The following table collects the effective electron mass and effective hole mass for 11 crystals that contain zinc. Every entry comes from a calculation with PBEsol+D3(BJ) in SIESTA. The structures used here were relaxed beforehand with PBEsol.

```
crystal           electron mass (mₑ)  hole mass (mₑ)
Mg2Zn3O5 (Cm)                  0.238           0.776
MgZn6O7 (R3m)                  0.170           0.558
Zn3Cd4HgTe8 (C2)               0.057           0.144
ZnS (P6_3mc)                   0.169           0.401
MgZnCd3Te5 (R3m)               0.087           0.207
MgZn5O6 (R3)                   0.188           0.604
ZnSiN2 (R-3m)                  0.445           0.648
Mg4ZnSnO6 (P2/m)               0.553           1.722
ZnCd3Se4 (Cm)                  0.073           0.199
ZnSiCS (R3m)                   0.315           0.478
Zn4HgS5 (R3m)                  0.144           0.468
```

If we sort by effective hole mass, Mg4ZnSnO6 comes out on top with 1.722 mₑ and Zn3Cd4HgTe8 ends up last with 0.144 mₑ. There is a clear tendency here: where the effective hole mass is larger, the effective electron mass is usually larger too.

An exception appears with MgZn5O6 and ZnSiCS. Although MgZn5O6 has the larger effective hole mass (0.604 mₑ against 0.478 mₑ), its effective electron mass of 0.188 mₑ is smaller than the 0.315 mₑ of ZnSiCS. Among the crystals, 4 contain oxygen. Their effective hole mass averages 0.915 mₑ, and that of the other crystals averages 0.364 mₑ. Whether every crystal here can actually be made is not something these calculations show. Some of them are known only on paper.